Density of states near the Fermi level and distance to the site's neighbours of point defects in crystals that contain germanium

7 point defects in crystals that contain germanium were calculated with PBEsol in VASP 6.6.1. The table gives their density of states near the Fermi level and distance to the site's neighbours.

\begin{tabular}{lrrrr}
\hline
crystal & crystal structure & defect & DOS within 0.4 eV of the Fermi level (states/eV per atom) & mean distance to neighbours (Å) \\
\hline
W2Mo2Si5Ge3 & Amm2 & 16.7\% Sn & 0.29 & 2.7671 \\
SnGeSiC & R3m & As-doped, cell of 28 atoms & 0.15 & 2.1423 \\
WGe2 & I4/mmm & Mo-doped, cell of 27 atoms & 0.27 & 2.7036 \\
Pd4SiGe3 & P2\_1/m & 12.5\% Au & 0.30 & 2.7766 \\
WSiGe & I4mm & In-doped, cell of 27 atoms & 0.22 & 2.7319 \\
Pd6SiGe2 & P-6 & 25\% Ga & 0.27 & 2.4428 \\
W2SiGeO8 & Cmmm & 6.25\% N & 0.15 & 1.7662 \\
\hline
\end{tabular}

A larger distance to the site's neighbours tends to go with a higher density of states near the Fermi level in this set. Counterexample: In-doped WSiGe, distance to the site's neighbours 2.7319 Å, density of states near the Fermi level 0.22 states/eV per atom, against Pd6SiGe2 with 25% Ga, distance to the site's neighbours 2.4428 Å, density of states near the Fermi level 0.27 states/eV per atom. The distance to the site's neighbours is larger for In-doped WSiGe, the density of states near the Fermi level lower. A pair close in distance to the site's neighbours is W2Mo2Si5Ge3 with 16.7% Sn and In-doped WSiGe (2.7671 Å, 2.7319 Å). Their densities of states near the Fermi level are 0.29 states/eV per atom and 0.22 states/eV per atom.